**Density and volume per atom across a set of crystals of space group P4/mmm that contain sulfur**

Calculated with PBE in the unnamed plane-wave code, the density and volume per atom of 7 crystals of space group P4/mmm that contain sulfur are collected in the table below.

| crystal | density (g/cm³) | volume per atom (Å³) |
|---|---|---|
| CdAu2S2 | 7.24 | 26.2 |
| Ge2Bi2S | 6.22 | 31.8 |
| In4TeS | 5.54 | 30.9 |
| ScGa5S | 5.08 | 19.9 |
| SiTeS | 4.77 | 21.8 |
| Sb3S2 | 4.49 | 31.7 |
| RbCuS2 | 3.28 | 26.9 |

The largest volume per atom in the table belongs to Ge2Bi2S (31.8 Å³), the smallest to ScGa5S (19.9 Å³). In this table, the volume per atom and the density show no clear relation. Density is the mean atomic mass divided by the volume per atom. With the mass in u and the volume in Å³, multiplying by 1.6605 gives g/cm³. Nearly equal in volume per atom, at 31.8 Å³ and 31.7 Å³, Ge2Bi2S and Sb3S2 still differ clearly in density, at 6.22 g/cm³ and 4.49 g/cm³.